**Crystals of three elements: maximum zone-centre phonon frequency without LO shift, Young's modulus and transverse speed of sound**

Included here are 9 crystals of three elements, each with its maximum zone-centre phonon frequency without LO shift, Young's modulus and transverse speed of sound. The calculations were carried out in UPET at the PET-OMAD-S level.

```
crystal	structure	max. phonon at Γ, no LO shift (cm⁻¹)	Young's modulus (GPa)	transverse speed of sound (km/s)
Ti3NbN4	Cmmm	619.2	374.65	4.836
ScInN2	Pmmn	564.2	265.78	4.020
TaNbN	P3m1	569.6	237.45	2.714
Zr2TaGe2	P4/mbm	274.2	191.92	2.826
LuTlCu2	Heusler	147.5	82.92	1.593
In2CS	R3m	523.6	81.30	2.374
GeSn4Te5	I4	115.8	51.43	1.755
RbLiS	P4/nmm	381.7	43.01	2.412
In2PBr	Pmn2_1	315.5	35.57	1.607
```

In most cases, the entries with a higher Young's modulus are also those with a higher transverse speed of sound. The trend does not hold for LuTlCu2 and RbLiS. Although LuTlCu2 has the higher Young's modulus of the two (82.92 GPa versus 43.01 GPa), its transverse speed of sound of 1.593 km/s is lower than that of RbLiS (2.412 km/s). The mean transverse speed of sound is 3.857 km/s for the 3 crystals that contain nitrogen and 2.095 km/s for those that do not.